Volume per atom, formation energy and band gap of crystals of space group P3m1 that contain sulfur

The table below lists the volume per atom, formation energy and band gap of 11 crystals of space group P3m1 that contain sulfur, all calculated with PBEsol in GPAW 26.7.0.

\begin{tabular}{lrrr}
\hline
crystal & volume per atom (Å³) & formation energy (eV/atom) & band gap (eV) \\
\hline
Cu4TeSeS2 & 19.177 & -0.120 & 0.000 \\
LiAlS2 & 19.662 & -1.134 & 1.427 \\
Mg5HgS6 & 23.041 & -1.225 & 1.409 \\
Mg3HgSeS3 & 24.168 & -1.066 & 1.274 \\
MgHg5S6 & 25.116 & -0.417 & 0.000 \\
BaBeS2 & 25.117 & -1.013 & 1.158 \\
Mg4Se3S & 25.198 & -1.266 & 2.661 \\
Sn3TeSeS & 26.728 & -0.384 & 0.000 \\
Cd4Se3S & 27.133 & -0.578 & 0.581 \\
Hg4TeSe2S & 29.463 & -0.191 & 0.000 \\
Cd3HgTe3S & 31.591 & -0.354 & 0.000 \\
\hline
\end{tabular}

Mg4Se3S has the lowest formation energy in the set, −1.266 eV/atom, while that of Cu4TeSeS2 is the highest, at −0.120 eV/atom. Where the formation energy is higher, the band gap is usually smaller. LiAlS2 and Mg5HgS6 do not fit the pattern. The formation energy of LiAlS2, −1.134 eV/atom, is higher than that of Mg5HgS6, −1.225 eV/atom, but its band gap is larger: 1.427 eV versus 1.409 eV.